**Change in volume per atom, maximum gap near the Fermi level and distance to the site's neighbours of point defects in crystals that contain sulfur**

We calculate the change in volume per atom, maximum gap near the Fermi level and distance to the site's neighbours of 9 point defects in crystals that contain sulfur with optB88-vdW in SIESTA and collect the values in the table below.

<table>
<tr><th>crystal</th><th>crystal structure</th><th>defect</th><th>change in volume (%)</th><th>max. gap near the Fermi level (eV)</th><th>mean distance to neighbours (Å)</th></tr>
<tr><td>CdHgS2</td><td>R3m</td><td>Cu-doped, cell of 28 atoms</td><td>-2.711</td><td>0.222</td><td>2.31</td></tr>
<tr><td>Li3NbS4</td><td>P-43m</td><td>Cu-doped, cell of 32 atoms</td><td>-2.677</td><td>2.186</td><td>2.39</td></tr>
<tr><td>SnS2</td><td>P6_3mc</td><td>12.5% Hf</td><td>-0.307</td><td>0.295</td><td>2.59</td></tr>
<tr><td>MgZnCdS3</td><td>P3m1</td><td>Ga-doped, cell of 36 atoms</td><td>0.087</td><td>1.290</td><td>2.47</td></tr>
<tr><td>Cd6Se5S</td><td>P3m1</td><td>Te-doped, cell of 36 atoms</td><td>1.102</td><td>0.516</td><td>2.81</td></tr>
<tr><td>ZnCdHgS3</td><td>P3m1</td><td>In-doped, +2% biaxial strain in the (0001) plane, cell of 24 atoms</td><td>1.821</td><td>0.248</td><td>2.64</td></tr>
<tr><td>MgZn2CdS4</td><td>R3m</td><td>In-doped, cell of 32 atoms</td><td>2.937</td><td>1.299</td><td>2.66</td></tr>
<tr><td>MgZn3S4</td><td>P3m1</td><td>25% As</td><td>3.384</td><td>0.499</td><td>2.52</td></tr>
<tr><td>RbLiS</td><td>P4/nmm</td><td>Sb-doped, cell of 24 atoms</td><td>5.375</td><td>1.881</td><td>2.85</td></tr>
</table>

A larger distance to the site's neighbours tends to go with a larger change in volume per atom. Compare Te-doped Cd6Se5S with MgZn3S4 with 25% As: Te-doped Cd6Se5S has the larger distance to the site's neighbours (2.81 Å versus 2.52 Å) but the smaller change in volume per atom (1.102 % versus 3.384 %). The change in volume per atom ranges from -2.711 % for Cu-doped CdHgS2 to 5.375 % for Sb-doped RbLiS.